Elemental crystals: elastic constant C13, mean nearest-neighbour distance and elastic constant C11

This table covers 12 elemental crystals. For each one it gives the elastic constant C13, mean nearest-neighbour distance and elastic constant C11. We calculated these with PET-OMAD-S, using UPET 0.3.1.

| crystal | structure | C13 (GPa) | mean nearest-neighbour distance (Å) | C11 (GPa) |
|---|---|---|---|---|
| Au | P6_3/mmc | 140 | 2.865 | 198.4 |
| Al | hcp | 53 | 2.825 | 119.7 |
| Si | I4/mmm | 53 | 2.339 | 111.7 |
| In | I4/mmm | 38 | 3.228 | 36.9 |
| Si | R-3 | 37 | 2.360 | 157.2 |
| Ge | R-3 | 34 | 2.478 | 111.3 |
| Be | hcp | 32 | 2.202 | 280.3 |
| Sn | I4_1/amd | 31 | 3.020 | 66.6 |
| P | R-3m | 24 | 2.303 | 206.5 |
| In | P6/mmm | 14 | 3.018 | 70.1 |
| Na | I4/mmm | 8 | 3.611 | 8.3 |
| Sn | P6/mmm | −4 | 3.005 | 108.4 |

There is a trend in the table. Crystals with a larger mean nearest-neighbour distance tend to have a lower elastic constant C11. Au does not fit the trend when compared with Si (I4/mmm). It has the larger mean nearest-neighbour distance of the two (2.865 Å and 2.339 Å). However, its elastic constant C11 is higher (198.4 GPa and 111.7 GPa). The mean nearest-neighbour distance is largest for Na, at 3.611 Å. It is smallest for Be, at 2.202 Å.